### Computed in-plane Young's modulus, mean nearest-neighbour distance and band gap for a set of single layers

Calculations with PBEsol in SIESTA gave the in-plane Young's modulus, mean nearest-neighbour distance and band gap of the 11 single layers shown below.

| crystal | in-plane Young's modulus (N/m) | mean nearest-neighbour distance (Å) | band gap (eV) |
|---|---|---|---|
| LiAlBr4 | 31 | 2.53 | 3.105 |
| InTe | 43 | 2.82 | 1.637 |
| PdS2 | 61 | 2.19 | 1.278 |
| NiBr2 | 48 | 2.52 | 0.654 |
| GaTlSeS | 51 | 2.54 | 0.466 |
| ZrTeSe | 53 | 2.77 | 0.267 |
| TiSe2 | 62 | 2.56 | 0.000 |
| Ge | 47 | 2.37 | 0.000 |
| TaTe2 | 67 | 2.81 | 0.000 |
| ReSeS | 120 | 2.45 | 0.000 |
| TaS2 | 109 | 2.46 | 0.000 |

The band gap and the in-plane Young's modulus broadly move in opposite directions across the table. An exception is PdS2. With a larger band gap than Ge (1.278 eV and 0.000 eV), it has the higher in-plane Young's modulus (61 N/m and 47 N/m).